### Comparison of volume per atom and density across crystals of space group Amm2 that contain germanium

The values of volume per atom and density shown here for 8 crystals of space group Amm2 that contain germanium come from PBE calculations carried out in VASP 6.6.1. No calculation is needed for the mean atomic mass, which is fixed by the chemical formula.

```
crystal     volume per atom (Å³)  mean atomic mass (u)  density (g/cm³)
Ge2Sb2Se                   33.87                  93.6            4.586
SiGeS3                     28.75                  39.4            2.275
Ge3I                       28.44                  86.2            5.033
Si7Ge                      20.82                  33.7            2.684
Si6Ge                      19.52                  34.4            2.930
MgGe5N                     18.50                  57.4            5.148
Zr2PdSi4Ge                 17.53                  59.2            5.611
ZrTiGe4                    17.46                  71.6            6.810
```

- ZrTiGe4 has the highest density in the table, at 6.810 g/cm³, while SiGeS3 has the lowest density, at 2.275 g/cm³.
- Crystals with a larger volume per atom mostly show a lower density, with some exceptions.
- One exception is Ge2Sb2Se against Si7Ge: Ge2Sb2Se has the larger volume per atom (33.87 Å³ against 20.82 Å³), yet its density is higher, at 4.586 g/cm³ compared with 2.684 g/cm³.
- The atoms of Ge2Sb2Se take up more room than those of Si7Ge, yet Ge2Sb2Se is denser. The reason is the mean atomic mass, which is 93.6 u for Ge2Sb2Se and 33.7 u for Si7Ge.
- Taking only the 4 crystals that contain silicon, the mean density is 3.375 g/cm³. For the others it is 5.394 g/cm³.
- SiGeS3 and Ge3I have almost the same volume per atom (28.75 Å³ and 28.44 Å³), but their density differs clearly: 2.275 g/cm³ against 5.033 g/cm³.